PBE calculations in GPAW supplied the Drude plasma energy, formation energy, density of states near the Fermi level and density of the 6 crystals that contain ruthenium in the following table.

| crystal | Drude plasma energy (eV) | formation energy (eV/atom) | DOS within 0.2 eV of the Fermi level (states/eV per atom) | density (g/cm³) |
|---|---|---|---|---|
| RuMo (R-3m) | 8.49 | 0.1267 | 1.06 | 11.063 |
| Ti2AlRu (P4/mmm) | 3.55 | -0.4881 | 1.03 | 6.042 |
| IrRu (WC type) | 7.96 | -0.0237 | 0.97 | 17.292 |
| AlCu2Ru (F-43m) | 4.63 | -0.1462 | 0.39 | 8.135 |
| Ru2SiGe (Heusler) | 6.02 | -0.3973 | 0.19 | 9.416 |
| RuSi (CsCl type) | 5.74 | -0.6010 | 0.15 | 8.433 |

- The density and the Drude plasma energy broadly go together: crystals whose density is higher mostly have a higher Drude plasma energy.
- IrRu and RuMo do not fit the pattern. With 17.292 g/cm³, IrRu has a higher density than RuMo with 11.063 g/cm³, yet the Drude plasma energy of IrRu (7.96 eV) is lower than that of RuMo (8.49 eV).
- The Drude plasma energy ranges from 3.55 eV for Ti2AlRu to 8.49 eV for RuMo.